# Point defects in crystals that contain phosphorus: distance to the site's neighbours, maximum gap near the Fermi level and change in volume per atom

For 10 point defects in crystals that contain phosphorus, I calculated the distance to the site's neighbours, maximum gap near the Fermi level and change in volume per atom with PBEsol in VASP 6.6.1. The results are in the table below.

| crystal | crystal structure | defect | mean distance to neighbours (Å) | max. gap near the Fermi level (eV) | change in volume (%) |
|---|---|---|---|---|---|
| AlInAsP | R3m | Ge-doped, +3% biaxial strain in the (0001) plane, cell of 28 atoms | 2.5563 | 0.7 | 0.44 |
| B3AsP2 | Pmm2 | Be-doped, cell of 24 atoms | 2.0763 | 0.8 | 1.87 |
| B6PN5 | R3 | C-doped, cell of 48 atoms | 1.6163 | 3.0 | 0.32 |
| GaAlP2 | P3m1 | 4.17% Se | 2.5141 | 1.0 | 0.80 |
| NbPO5 | P4/nmm | Zr-doped, cell of 28 atoms | 2.0357 | 3.0 | 1.84 |
| B6P | R-3m | Si-doped, cell of 28 atoms | 1.9715 | 2.3 | 1.37 |
| Al2Ga4As5P | P3m1 | In-doped, cell of 36 atoms | 2.5926 | 0.7 | 1.26 |
| Al3InSbP3 | Pmm2 | Pb-doped, cell of 32 atoms | 2.6881 | 0.2 | 1.19 |
| Al2AsP | Cm | 5.56% Cd | 2.5556 | 1.1 | 0.93 |
| Al5GaP6 | Pm | Se-doped, cell of 24 atoms | 2.5181 | 1.2 | 0.47 |

Crystals with a larger maximum gap near the Fermi level tend, on the whole, to have a smaller distance to the site's neighbours. An exception can be seen in Al2AsP with 5.56% Cd, whose maximum gap near the Fermi level (1.1 eV) is larger than that of Be-doped B3AsP2 (0.8 eV), while its distance to the site's neighbours (2.5556 Å) is larger than that of Be-doped B3AsP2 (2.0763 Å). Taking separately the 6 crystals that contain aluminium, I find a mean maximum gap near the Fermi level of 0.8 eV, compared with 2.3 eV for the other crystals.